### Computed band gap and formation energy: crystals that contain selenium

For this exercise we took 7 crystals that contain selenium and calculated their band gap and formation energy with PBE, using the unnamed plane-wave code. The results are in the table. Unlike the other columns, the mean atomic mass needed no calculation. We worked it out from the formula.

```
crystal,mean atomic mass (u),band gap (eV),formation energy (eV/atom)
Mg3ZnHg2Se6 (P3m1),84,0.456,-0.7957
Cd8TeSe4S3 (R3m),90,0.421,-0.6001
Be3CdHgSe5 (Imm2),73,1.160,-0.5698
Pb5Se3S2 (C2/m),134,0.447,-0.5603
Cd2Hg2Te3Se (R3m),136,0.000,-0.3236
CdSn4Te4Se (I4mm),118,0.000,-0.3032
Hg5TeSe4 (I-4m2),145,0.000,-0.1968
```

As a rule, a higher mean atomic mass went along with a smaller band gap in this table. The rule was a tendency, and it had exceptions. The trend breaks for Pb5Se3S2 and Cd8TeSe4S3. Although the mean atomic mass of Pb5Se3S2 is higher (134 u, compared with 90 u for Cd8TeSe4S3), the band gap of Pb5Se3S2 is larger (0.447 eV, compared with 0.421 eV). Averaged over the 4 crystals that contain tellurium, the band gap was 0.105 eV. Averaged over the others, it was 0.688 eV.